## Band gap and effective electron mass for a set of crystals that contain indium

For 12 crystals that contain indium, the band gap and effective electron mass were calculated with LDA using SIESTA. The results are given in the table. Structural relaxation was carried out beforehand with r2SCAN. The mean atomic mass in the table is determined by the composition alone and is not an output of the calculations.

| crystal | structure | band gap (eV) | mean atomic mass (u) | electron mass (mₑ) |
|---|---|---|---|---|
| ScAl4GaIn2O12 | P1 | 2.3 | 32 | 0.34 |
| Al2GaInO6 | Cm | 2.1 | 33 | 0.29 |
| Al3In2BN6 | Cm | 1.7 | 34 | 0.27 |
| Zn4AlInO7 | P6_3/mmc | 1.4 | 40 | 0.24 |
| AlIn2BN4 | Pm | 1.1 | 40 | 0.21 |
| Y2ScAlInN5 | Imm2 | 0.7 | 43 | 0.32 |
| Sc3In4BN8 | P3m1 | 0.6 | 45 | 0.20 |
| Y2ScInN4 | Cccm | 0.7 | 49 | 0.28 |
| AlGa4In3P8 | Pm | 1.0 | 56 | 0.11 |
| NaInSe2 | I-42d | 1.3 | 74 | 0.19 |
| NaIn2AgSe4 | Pc | 0.4 | 85 | 0.08 |
| NaIn2AgSe4 | I-4 | 0.6 | 85 | 0.10 |

For most pairs of crystals in the table, the one with the larger effective electron mass has the lower mean atomic mass. Compared with Al3In2BN6, Y2ScAlInN5 has a larger effective electron mass (0.32 mₑ against 0.27 mₑ) and nevertheless a higher mean atomic mass (43 u against 34 u). A further exception is Y2ScInN4: its effective electron mass of 0.28 mₑ is larger than that of AlIn2BN4 (0.21 mₑ), yet its mean atomic mass of 49 u is higher than that of AlIn2BN4 (40 u). Grouping the table by whether the crystals contain selenium gives a mean effective electron mass of 0.12 mₑ for those 3 crystals and 0.25 mₑ for the others. Among the listed crystals, the effective electron mass is largest for ScAl4GaIn2O12 (0.34 mₑ) and smallest for NaIn2AgSe4 (Pc) (0.08 mₑ).